**Table of effective hole mass and band gap for crystals of space group Cm that contain sulfur**

For 9 crystals of space group Cm that contain sulfur, the effective hole mass and band gap were computed with GLLB-SC using GPAW, and the results are collected in the following table. Prior to these calculations, the structures had been relaxed using PBE+D3(BJ).

| crystal | hole mass (mₑ) | band gap (eV) |
|---|---|---|
| PtSn2Se4S2 | 0.384 | 0.5 |
| Mo2TeSeS2 | 0.825 | 0.9 |
| WMoS4 | 0.682 | 1.3 |
| WMo2Se3S3 | 0.791 | 1.2 |
| Hf3SeS5 | 0.617 | 1.6 |
| W2SeS3 | 0.690 | 1.3 |
| Bi2Sb2Te4SeS | 0.110 | 0.7 |
| WMo4S10 | 0.691 | 1.2 |
| Mo3SeS5 | 0.761 | 1.2 |

Within this set, the band gap cannot be inferred from the effective hole mass in any clear way. The smallest band gap was calculated for PtSn2Se4S2, 0.5 eV, whereas Hf3SeS5 reaches the largest band gap in the set, 1.6 eV.